For 10 point defects in crystals that contain tin, the change in volume per atom, distance to the site's neighbours and density of states near the Fermi level were calculated with the unnamed code at the r2SCAN level. The results are given in the table.

```json
[
  {"crystal": "Nb3Sn", "crystal structure": "Pm-3n", "defect": "Hf-doped, cell of 32 atoms", "change in volume (%)": 0.6, "mean distance to neighbours (Å)": 3.11, "DOS within 0.4 eV of the Fermi level (states/eV per atom)": 1.09},
  {"crystal": "CoSn2", "crystal structure": "I4/mcm", "defect": "25% Sb", "change in volume (%)": 0.8, "mean distance to neighbours (Å)": 3.15, "DOS within 0.4 eV of the Fermi level (states/eV per atom)": 0.51},
  {"crystal": "ScAgSn", "crystal structure": "P-62m", "defect": "11.1% Pb", "change in volume (%)": 2.5, "mean distance to neighbours (Å)": 3.23, "DOS within 0.4 eV of the Fermi level (states/eV per atom)": 0.42},
  {"crystal": "In2AuSn2", "crystal structure": "C222", "defect": "8.33% As", "change in volume (%)": -0.9, "mean distance to neighbours (Å)": 2.80, "DOS within 0.4 eV of the Fermi level (states/eV per atom)": 0.39},
  {"crystal": "Au2PdSn3", "crystal structure": "R-3c", "defect": "16.7% Ga", "change in volume (%)": -2.9, "mean distance to neighbours (Å)": 2.69, "DOS within 0.4 eV of the Fermi level (states/eV per atom)": 0.35},
  {"crystal": "CuAuSn2", "crystal structure": "P312", "defect": "11.1% Ag", "change in volume (%)": 1.1, "mean distance to neighbours (Å)": 2.87, "DOS within 0.4 eV of the Fermi level (states/eV per atom)": 0.34},
  {"crystal": "Pt2Sn3", "crystal structure": "P6_3/mmc", "defect": "16.7% Ga", "change in volume (%)": -3.5, "mean distance to neighbours (Å)": 2.97, "DOS within 0.4 eV of the Fermi level (states/eV per atom)": 0.29},
  {"crystal": "SiSn", "crystal structure": "Cm", "defect": "As-doped, cell of 32 atoms", "change in volume (%)": -1.3, "mean distance to neighbours (Å)": 2.54, "DOS within 0.4 eV of the Fermi level (states/eV per atom)": 0.19},
  {"crystal": "Si2Sn", "crystal structure": "C2/m", "defect": "8.33% As", "change in volume (%)": -0.8, "mean distance to neighbours (Å)": 2.59, "DOS within 0.4 eV of the Fermi level (states/eV per atom)": 0.14},
  {"crystal": "SnGeSiC", "crystal structure": "Pm", "defect": "16.7% B", "change in volume (%)": 1.0, "mean distance to neighbours (Å)": 2.12, "DOS within 0.4 eV of the Fermi level (states/eV per atom)": 0.08}
]
```

The extremes of the distance to the site's neighbours are given by ScAgSn with 11.1% Pb with 3.23 Å at the upper end and by SnGeSiC with 16.7% B with 2.12 Å at the lower end. The density of states near the Fermi level and the distance to the site's neighbours are found to rise together in most cases. Not every pair fits. For Hf-doped Nb3Sn the density of states near the Fermi level is 1.09 states/eV per atom and the distance to the site's neighbours is 3.11 Å. For ScAgSn with 11.1% Pb they are 0.42 states/eV per atom and 3.23 Å. The distance to the site's neighbours of Hf-doped Nb3Sn is smaller, although its density of states near the Fermi level is higher. Averaged over the 3 crystals that contain silicon, the distance to the site's neighbours is 2.42 Å. For the remaining crystals, the average is 2.97 Å.